## Table of Fermi velocity and density of states near the Fermi level for crystals of space group R-3m

For this report I calculated the Fermi velocity and density of states near the Fermi level of 14 crystals of space group R-3m with r2SCAN, using VASP 6.6.1, and the results are collected in the table. For the geometry of each crystal I used structures relaxed earlier with PBE. The column with the mean atomic mass only depends on the formula, so it is not a calculated result.

| crystal | mean atomic mass (u) | mean Fermi velocity (×10⁵ m/s) | DOS within 0.2 eV of the Fermi level (states/eV per atom) |
|---|---|---|---|
| WMo | 140 | 6.831 | 0.726 |
| LaY | 114 | 3.677 | 1.137 |
| InCd3 | 113 | 10.467 | 0.362 |
| In2SbAs | 107 | 7.741 | 0.518 |
| Hf2CN | 96 | 9.320 | 0.216 |
| Cd2AsBr | 95 | 5.321 | 0.187 |
| Ru2N | 72 | 4.336 | 1.063 |
| TiTaC2 | 63 | 7.066 | 0.284 |
| MgPtO2 | 63 | 1.683 | 1.207 |
| YZrS2 | 61 | 7.509 | 0.452 |
| Zr2CN | 52 | 8.516 | 0.241 |
| NbCrC2 | 42 | 4.720 | 0.388 |
| Al2AsP | 40 | 7.079 | 0.284 |
| TiAl | 37 | 2.905 | 1.040 |

There is a rough trend in the table. The crystals with a higher density of states near the Fermi level usually have a lower Fermi velocity. For InCd3 and Cd2AsBr, the relation is reversed. The density of states near the Fermi level of InCd3 is higher (0.362 states/eV per atom against 0.187 states/eV per atom), but its Fermi velocity is higher (10.467 ×10⁵ m/s against 5.321 ×10⁵ m/s).